## Crystals with the Heusler structure and their bulk modulus, volume per atom and elastic constant C44

We calculated the bulk modulus, volume per atom and elastic constant C44 of 13 crystals with the Heusler structure with HSE06, using the unnamed code, and collected the results in the table.

```
crystal	bulk modulus (GPa)	volume per atom (Å³)	C44 (GPa)
TaW2Mo	286.11	16.16	104
LiIr2Si	262.41	11.87	128
V2CrFe	260.62	11.60	107
V2FeMo	248.80	12.71	98
TiTaW2	229.30	16.31	65
FeCo2Ge	196.98	11.69	137
Al2NiPt	186.96	13.16	100
Al2CuIr	182.75	13.37	112
Al2CoNi	151.58	11.90	126
Al2NiCu	148.22	12.39	115
Al2NiAg	136.08	13.93	74
FeCo2Pb	105.09	14.41	63
MgScCu2	78.47	16.49	47
```

Start with the extremes: the volume per atom is largest for MgScCu2, at 16.49 Å³, and smallest for V2CrFe, at 11.60 Å³. Crystals with a higher elastic constant C44 mostly have a smaller volume per atom. One pair that goes against it is Al2CoNi (elastic constant C44 126 GPa, volume per atom 11.90 Å³) and V2CrFe (elastic constant C44 107 GPa, volume per atom 11.60 Å³). Al2CoNi has the higher elastic constant C44, yet its volume per atom is larger.